### Volume per atom and formation energy of crystals of space group P-6m2

Here we have 14 crystals of space group P-6m2, and for each one the table lists the volume per atom and formation energy, all calculated with HSE06 in the unnamed plane-wave code.

```
crystal	volume per atom (Å³)	formation energy (eV/atom)
Cr6GeSn	13.083	0.927
InAg6Sn	18.902	-0.052
InNi6Sn	12.542	-0.097
Pt3Ru3W2	14.350	-0.213
Ta2W3C5	10.694	-0.227
VRuGe	13.724	-0.313
NbRuGe	15.132	-0.527
TaNi6Si4	11.647	-0.571
Nb4VC2N3	10.473	-0.847
Nb5C2N3	10.906	-0.889
Ti5C2N3	9.961	-0.979
V3MoN4	8.683	-1.085
Ti3MoN4	9.580	-1.308
Mg4ZnNi3O8	11.049	-2.044
```

As a rough rule in this table, a larger volume per atom goes along with a higher formation energy, with some exceptions. Not every pair fits. With 15.132 Å³, NbRuGe has a larger volume per atom than InNi6Sn (12.542 Å³), and still its formation energy of -0.527 eV/atom is lower than that of InNi6Sn, -0.097 eV/atom.